# Worked example: elastic constant C13 and maximum zone-centre phonon frequency without LO shift of crystals that contain indium

The table below lists the elastic constant C13 and maximum zone-centre phonon frequency without LO shift of 8 crystals that contain indium. All values were calculated with SevenNet-0 in SevenNet 0.13.0.

| crystal | structure | C13 (GPa) | max. phonon at Γ, no LO shift (cm⁻¹) |
|---|---|---|---|
| AlIn4As5 | I-4 | 35.5 | 286.0 |
| InAg2Au | P3m1 | 73.5 | 145.9 |
| La3ScIn4 | I4mm | 43.1 | 111.1 |
| YScAlInO6 | R3 | 63.9 | 614.7 |
| In2Ni3Pd | I4mm | 102.0 | 208.3 |
| CaIn2AsP | P6_3mc | 30.4 | 229.2 |
| ScAlIn2O6 | P-6m2 | 112.4 | 686.5 |
| In4CdSb4S | R3m | 27.3 | 250.7 |

The lowest elastic constant C13 in this set, 27.3 GPa, belongs to In4CdSb4S, and the highest elastic constant C13, 112.4 GPa, belongs to ScAlIn2O6. The maximum zone-centre phonon frequency without LO shift does not follow the elastic constant C13 in any clear way for the crystals listed here. It should be kept in mind that such calculations cannot tell whether every crystal listed here can actually be made. Some are known only from calculations.